A comparison of effective hole mass and effective electron mass in crystals with the zinc-blende structure

The table below lists the effective hole mass and effective electron mass of 18 crystals with the zinc-blende structure, calculated with WC in FLEUR. The geometries were taken from an earlier relaxation with PBEsol. It should be added that the mean atomic mass follows from the formula alone and is not an outcome of the calculations.

| crystal | hole mass (mₑ) | electron mass (mₑ) | mean atomic mass (u) |
|---|---|---|---|
| CdTe | 0.13 | 0.05 | 120.00 |
| ZnTe | 0.18 | 0.08 | 96.49 |
| InP | 0.11 | 0.04 | 72.90 |
| GaAs | 0.06 | 0.02 | 72.32 |
| CdS | 0.27 | 0.11 | 72.23 |
| ZnSe | 0.21 | 0.09 | 72.18 |
| BeTe | 0.28 | 0.34 | 68.31 |
| AlAs | 0.23 | 0.31 | 50.95 |
| SiGe | 0.15 | 0.26 | 50.36 |
| GaP | 0.20 | 0.31 | 50.35 |
| ZnS | 0.35 | 0.17 | 48.72 |
| BeSe | 0.35 | 0.34 | 43.99 |
| BAs | 0.23 | 0.30 | 42.87 |
| ZnO | 0.34 | 0.12 | 40.69 |
| AlP | 0.35 | 0.32 | 28.98 |
| BP | 0.28 | 0.31 | 20.89 |
| SiC | 0.50 | 0.29 | 20.05 |
| BN | 0.53 | 0.38 | 12.41 |

BN shows the largest effective hole mass in the set, 0.53 mₑ, while the smallest effective hole mass, 0.06 mₑ, is found for GaAs. In the majority of cases, the crystals of higher mean atomic mass are those of smaller effective hole mass. An exception is CdS. Its mean atomic mass (72.23 u) is higher than that of SiGe (50.36 u), yet its effective hole mass, 0.27 mₑ, is larger than the 0.15 mₑ of SiGe. The comparison of ZnS with BP gives a further exception. With 48.72 u, the mean atomic mass of ZnS is higher than the 20.89 u of BP, whereas the effective hole mass of ZnS, at 0.35 mₑ, is larger than that of BP, at 0.28 mₑ. With mean atomic mass values of 72.32 u and 72.23 u, GaAs and CdS are almost indistinguishable in this respect, whereas their effective hole mass values, 0.06 mₑ and 0.27 mₑ, are clearly distinct.